**Substitution energy and distance to the site's neighbours for a set of point defects in crystals that contain sulfur**

Here we list substitution energy and distance to the site's neighbours for 16 point defects in crystals that contain sulfur. The calculations used PBEsol and were run in GPAW.

```
crystal      crystal structure                                                                defect  substitution energy (eV)  mean distance to neighbours (Å)
CrCuSnS4                  Imma                                            Hf-doped, cell of 28 atoms                      -3.1                           2.5166
Cu2ZnSnS4                  I-4                                            Nb-doped, cell of 32 atoms                      -0.5                           2.3436
CdHgSeS                    R3m  In-doped, −1.5% biaxial strain in the (0001) plane, cell of 28 atoms                      -0.4                           2.5276
HfSnS4                    Imma                                            Cr-doped, cell of 24 atoms                      -0.4                           2.3846
GeBi2Te2S2                   –                                     Se-doped, sheet, cell of 28 atoms                       0.1                           3.0227
RbLiS                   P4/nmm                                            Cl-doped, cell of 24 atoms                       0.2                           2.6488
MgIn2S4               I4_1/amd                                            Sn-doped, cell of 28 atoms                       0.9                           2.6699
Hf2S                  P6_3/mmc                                            Nb-doped, cell of 24 atoms                       0.9                           2.5282
LaCuSO                  P4/nmm                                            Cl-doped, cell of 32 atoms                       1.0                           3.1828
PtSeS                        –                                     Bi-doped, sheet, cell of 36 atoms                       1.3                           2.7165
LiAlS2                    P3m1                                            Cd-doped, cell of 36 atoms                       1.6                           2.5484
ZnCd2HgSe3S                 Pm                                            Sb-doped, cell of 32 atoms                       1.8                           2.6824
Mn2SeS                    R-3m                                            Sb-doped, cell of 28 atoms                       1.9                           2.7692
ZnAlGaS4                   I-4                                            Bi-doped, cell of 35 atoms                       3.1                           2.7371
Ge6Te5S                     P1                                             C-doped, cell of 24 atoms                       4.1                           2.8420
CaPbS2                    R-3m                                            Cu-doped, cell of 28 atoms                       5.1                           2.7416
```

Sorting by substitution energy roughly sorts by distance to the site's neighbours too. Crystals with a higher substitution energy mostly have a larger distance to the site's neighbours. One exception is Cd-doped LiAlS2. It has a higher substitution energy than Se-doped GeBi2Te2S2 (1.6 eV against 0.1 eV), but its distance to the site's neighbours is smaller (2.5484 Å against 3.0227 Å). This also happens for Bi-doped ZnAlGaS4 and Cl-doped LaCuSO. Bi-doped ZnAlGaS4 has a higher substitution energy than Cl-doped LaCuSO (3.1 eV vs. 1.0 eV). Its distance to the site's neighbours is still smaller than that of Cl-doped LaCuSO (2.7371 Å vs. 3.1828 Å).

All defects carry no charge. Atoms are exchanged with the pure elements when computing the energies.